Below are 17 films with (111) faces with their electron affinity and band gap. The values come from r2SCAN calculations in GPAW.

```
crystal        crystal structure              film  electron affinity (eV)  band gap (eV)
C(111)                   diamond  10.3 Å, H-capped                     0.4            3.2
K2S(111)            antifluorite            12.7 Å                     0.8            2.6
SrF2(111)               fluorite             6.6 Å                     0.9            7.2
K2Te(111)           antifluorite            14.3 Å                     1.1            2.6
BaCl2(111)              fluorite            16.7 Å                     1.4            6.1
Ca2Si(111)          antifluorite             8.3 Å                     1.8            1.1
CaCl2(111)              fluorite            11.5 Å                     2.0            5.7
Mg2Si(111)          antifluorite             3.7 Å                     2.5            1.2
Mg3P2(111)                 Pn-3m             3.5 Å                     2.6            1.7
Rb2TeCl6(111)              Fm-3m            18.3 Å                     3.5            2.8
Cs2ZrI6(111)               Fm-3m            20.0 Å                     3.7            2.2
Si(111)                  diamond  15.7 Å, H-capped                     3.8            1.1
Cs2TeI6(111)               Fm-3m            20.1 Å                     4.3            1.7
Sn(111)                  diamond  11.3 Å, H-capped                     4.4            0.3
Ag2O(111)                  Pn-3m             8.1 Å                     4.4            0.7
K2PtBr6(111)               Fm-3m            12.2 Å                     5.0            1.6
Rb2PdCl6(111)              Fm-3m            17.1 Å                     5.5            1.6
```

The electron affinity ranges from 0.4 eV for C(111) to 5.5 eV for Rb2PdCl6(111). The band gap tends to fall as the electron affinity rises. The tendency does not hold for Cs2ZrI6(111) and Ca2Si(111). Although Cs2ZrI6(111) has the larger electron affinity of the two (3.7 eV, 1.8 eV), its band gap of 2.2 eV is larger than the 1.1 eV of Ca2Si(111).